For 9 crystals of space group P-3m1, the mean nearest-neighbour distance and density given below were obtained from MACE-MPA-0 calculations performed with MACE. The mean atomic mass listed in the table follows from the composition and requires no calculation.

```
crystal    mean nearest-neighbour distance (Å)  density (g/cm³)  mean atomic mass (u)
Al3Ag2                                  2.6235              5.4                  59.3
BaCd2P2                                 2.8108              5.4                  84.8
EuMg2Bi2                                3.0407              6.5                 123.7
Co2NiSi6                                2.3086              4.9                  38.3
RbLi2H3                                 2.2889              2.2                  17.1
Ti8Mo4CN3                               2.2739              6.5                  51.3
CdPb2S3                                 2.8844              7.0                 103.8
Hf2SnO6                                 2.1923              9.6                  63.5
PdRh5                                   2.7018             12.0                 103.5
```

Of all entries, PdRh5 shows the highest density, 12.0 g/cm³, and RbLi2H3 the lowest, 2.2 g/cm³. There is a tendency for the density to increase along with the mean atomic mass: crystals with a higher mean atomic mass mostly have a higher density. Not all crystals follow this pattern. The mean atomic mass is higher for EuMg2Bi2 (123.7 u) than for Hf2SnO6 (63.5 u), whereas the density of EuMg2Bi2 (6.5 g/cm³) is lower than that of Hf2SnO6 (9.6 g/cm³). Heavier atoms would by themselves raise the density of EuMg2Bi2. However, its volume per atom of 31.5 Å³, compared with 11.0 Å³ for Hf2SnO6, more than compensates, and as density is the mean atomic mass divided by the volume per atom, EuMg2Bi2 ends up the less dense crystal. Despite a similar mean atomic mass, 103.8 u for CdPb2S3 and 103.5 u for PdRh5, the two crystals differ considerably in density: 7.0 g/cm³ and 12.0 g/cm³.